Survey of crystals of three elements: density and mean nearest-neighbour distance

Calculations with Stillinger-Weber in LAMMPS give the density and mean nearest-neighbour distance of the 14 crystals of three elements listed below. The column of mean atomic masses is derived from the formulas rather than computed.

```
crystal   structure  density (g/cm³)  mean nearest-neighbour distance (Å)  mean atomic mass (u)
CdZnS2       P6_3mc             4.53                                 2.39                 60.48
Zn2Cd3S5        R3m             4.61                                 2.42                 62.83
Zn2SeS           Pm             4.69                                 2.38                 60.45
Zn3Se2S        Imm2             4.88                                 2.39                 64.36
Zn3CdSe4         Pm             5.42                                 2.47                 78.05
Cd8Se5S3        R3m             5.43                                 2.57                 86.89
Cd6Se5S          Cm             5.61                                 2.59                 91.78
Cd3Te2S        Imm2             5.64                                 2.63                104.08
Cd3TeSe2         Cm             5.81                                 2.65                103.80
ZnHgS2           Cm             6.13                                 2.40                 82.52
CdHg3S4         R3m             6.98                                 2.53                105.30
CdHg2Se3       C222             7.42                                 2.63                125.08
Hg7Te5S2         Cm             8.07                                 2.66                150.45
Hg6Se5S          Cm             8.17                                 2.60                135.87
```

There is a tendency for the mean atomic mass to be higher in crystals whose mean nearest-neighbour distance is larger. Cd3TeSe2 and Hg6Se5S go against the tendency. With 2.65 Å against 2.60 Å, the mean nearest-neighbour distance of Cd3TeSe2 is larger, while its mean atomic mass, 103.80 u, is lower than that of Hg6Se5S, 135.87 u. The trend also fails for Cd6Se5S relative to CdHg3S4. Although its mean nearest-neighbour distance is larger (2.59 Å versus 2.53 Å), Cd6Se5S has a mean atomic mass of 91.78 u, which is lower than the 105.30 u of CdHg3S4. Hg7Te5S2 has the largest mean nearest-neighbour distance in the table, 2.66 Å, and Zn2SeS has the smallest, at 2.38 Å. Cd3TeSe2 and Hg7Te5S2 have nearly the same mean nearest-neighbour distance, 2.65 Å and 2.66 Å, but clearly different mean atomic masses: 103.80 u and 150.45 u.